Calculations with LDA, carried out in SIESTA 5.4.2, provided the density of states near the Fermi level, net spin moment per atom and degree of spin polarisation near the Fermi level of the 9 crystals that contain calcium given in the table. All calculations were performed on structures previously relaxed with PBEsol.

| crystal | DOS within 0.2 eV of the Fermi level (states/eV per atom) | net moment per atom (μB) | degree of spin polarisation (%) |
|---|---|---|---|
| SrCaZrCrO6 (Pmmm) | 0.342 | 0.20 | 100.0 |
| SrCaZrVO6 (Pmmm) | 0.272 | 0.09 | 78.9 |
| Ca2MnNiO6 (P4/mmm) | 0.752 | 0.23 | 58.7 |
| CaMnZn2 (P4/nmm) | 0.747 | 0.73 | 49.4 |
| CaMn2Sb2 (P-3m1) | 1.147 | 1.18 | 39.0 |
| CaMn2AsP (I4mm) | 0.697 | 0.57 | 32.7 |
| CaCo2AsP (I4mm) | 0.654 | 0.21 | 16.5 |
| CaRuO3 (cubic perovskite) | 0.847 | 0.16 | 12.8 |
| CaZrMn2Co2 (Imm2) | 1.118 | 0.70 | 7.7 |

Where the density of states near the Fermi level is higher, the net spin moment per atom is mostly larger too. An exception to this trend is CaRuO3: its density of states near the Fermi level is higher than that of CaMn2AsP (0.847 states/eV per atom vs 0.697 states/eV per atom), yet its net spin moment per atom is smaller (0.16 μB vs 0.57 μB). A mean density of states near the Fermi level of 0.892 states/eV per atom is obtained for the 5 crystals that contain manganese, compared with 0.529 states/eV per atom for the rest.